For 16 crystals of three elements, the Fermi velocity and density of states near the Fermi level were calculated with LDA using GPAW, and the values are given below. Prior to these calculations, all structures were relaxed with PBEsol. Unlike the other columns, the mean atomic mass follows directly from the formula.

```
crystal            mean Fermi velocity (×10⁵ m/s)  DOS within 0.2 eV of the Fermi level (states/eV per atom)  mean atomic mass (u)
Ni2BiAs (P-6m2)                               5.7                                                        0.6                   100
NiSnSb2 (R3m)                                 5.6                                                        0.6                   105
Al2CoNi (P4/mmm)                              3.9                                                        0.6                    43
SiPbAs2 (P3m1)                                6.5                                                        0.4                    96
Al2CuAg (P3m1)                                8.7                                                        0.3                    56
WSiGe (I4mm)                                  4.9                                                        0.2                    95
MnCo2Pb (Heusler)                             5.1                                                        0.4                    95
TiMoC2 (P4/mmm)                               6.3                                                        0.4                    42
HfMoN2 (P-6m2)                                5.0                                                        0.4                    76
Co2PtRh (P2/m)                                2.2                                                        1.5                   104
V2MnNi (P4/mmm)                               2.4                                                        1.3                    54
BaCdPb2 (Amm2)                                5.7                                                        0.4                   166
Fe2CoNi (Pmmm)                                2.4                                                        1.4                    57
MnCo2Ni (P4/mmm)                              2.3                                                        1.5                    58
In2CuAg (P3m1)                                9.0                                                        0.4                   100
Hf2NiIr (P4/mmm)                              3.6                                                        0.8                   152
```

Where the Fermi velocity is higher, the density of states near the Fermi level is mostly lower. An exception is found in Ni2BiAs and WSiGe: the Fermi velocity of Ni2BiAs is higher (5.7 ×10⁵ m/s against 4.9 ×10⁵ m/s), yet its density of states near the Fermi level is higher (0.6 states/eV per atom against 0.2 states/eV per atom). The 5 crystals that contain cobalt have a mean Fermi velocity of 3.2 ×10⁵ m/s. For the others, the mean is 5.8 ×10⁵ m/s. The lowest Fermi velocity was calculated for Co2PtRh and the highest for In2CuAg, with values of 2.2 ×10⁵ m/s and 9.0 ×10⁵ m/s respectively.